Listed below are 12 crystals of three elements together with their densities of states near the Fermi level. The values come from PBE calculations performed in SIESTA 5.4.2. The geometries were taken from an earlier relaxation performed with PBEsol. The mean atomic mass given in the table is derived from the composition alone.

| crystal | mean atomic mass (u) | DOS within 0.2 eV of the Fermi level (states/eV per atom) |
|---|---|---|
| NbV2Si6 (C222) | 40 | 0.482 |
| Al2NiCu (Imm2) | 44 | 0.381 |
| Zr5C2N3 (R-3m) | 52 | 0.248 |
| NbMoN2 (R-3m) | 54 | 0.639 |
| TiTaSi4 (F222) | 57 | 0.253 |
| Ru2SiC (P2_1) | 61 | 0.337 |
| WMoSi4 (P4/mmm) | 65 | 0.083 |
| HfNi2Si2 (I4/mmm) | 70 | 0.524 |
| TiIrSi2 (P2_1/m) | 74 | 0.527 |
| Ta4NbN5 (P-6m2) | 89 | 0.038 |
| Ru6GeAs (R-3m) | 94 | 1.166 |
| CoAuSn8 (C222) | 121 | 0.379 |

Comparing the density of states near the Fermi level with the mean atomic mass across the table reveals no consistent pattern. The densities of states near the Fermi level range from 0.038 states/eV per atom for Ta4NbN5 to 1.166 states/eV per atom for Ru6GeAs.